**Band gap, electron affinity and ionisation energy of films with (001) faces from calculation**

Covered here: 9 films with (001) faces, each with its band gap, electron affinity and ionisation energy as calculated by PBEsol in Quantum ESPRESSO.

```json
[
  {"crystal": "HfO2(001)", "crystal structure": "rutile", "film": "6.4 Å", "band gap (eV)": 4.3, "electron affinity (eV)": 2.26, "ionisation energy (eV)": 6.53},
  {"crystal": "CaSeO4(001)", "crystal structure": "I4_1/a", "film": "8.7 Å", "band gap (eV)": 3.5, "electron affinity (eV)": 4.08, "ionisation energy (eV)": 7.61},
  {"crystal": "Rb2CaH3Cl(001)", "crystal structure": "–", "film": "15 Å, Cl at the surface", "band gap (eV)": 3.4, "electron affinity (eV)": 1.75, "ionisation energy (eV)": 5.12},
  {"crystal": "NaLiV2O6(001)", "crystal structure": "C2/c", "film": "5.4 Å", "band gap (eV)": 3.2, "electron affinity (eV)": 3.95, "ionisation energy (eV)": 7.13},
  {"crystal": "WPbO4(001)", "crystal structure": "I4_1/a", "film": "14.9 Å", "band gap (eV)": 3.1, "electron affinity (eV)": 4.03, "ionisation energy (eV)": 7.08},
  {"crystal": "Al2O3(001)", "crystal structure": "C2/m", "film": "16.4 Å", "band gap (eV)": 2.8, "electron affinity (eV)": 3.78, "ionisation energy (eV)": 6.63},
  {"crystal": "Cs3HF2(001)", "crystal structure": "Immm", "film": "6.4 Å", "band gap (eV)": 2.8, "electron affinity (eV)": 0.77, "ionisation energy (eV)": 3.58},
  {"crystal": "Sb2O3(001)", "crystal structure": "Pccn", "film": "8.1 Å", "band gap (eV)": 2.1, "electron affinity (eV)": 3.66, "ionisation energy (eV)": 5.78},
  {"crystal": "Ge(001)", "crystal structure": "diamond", "film": "21.3 Å, H-capped", "band gap (eV)": 0.4, "electron affinity (eV)": 3.96, "ionisation energy (eV)": 4.39}
]
```

CaSeO4(001) has the largest electron affinity in the table, at 4.08 eV, and Cs3HF2(001) the smallest, at 0.77 eV. Crystals with a larger electron affinity mostly have a higher ionisation energy as well, though not without exceptions. For Ge(001) (electron affinity 3.96 eV, ionisation energy 4.39 eV) and HfO2(001) (electron affinity 2.26 eV, ionisation energy 6.53 eV), the tendency fails: the larger electron affinity belongs to Ge(001), yet its ionisation energy is lower. WPbO4(001) and Ge(001) have nearly the same electron affinity (4.03 eV and 3.96 eV) but clearly different ionisation energy: 7.08 eV against 4.39 eV.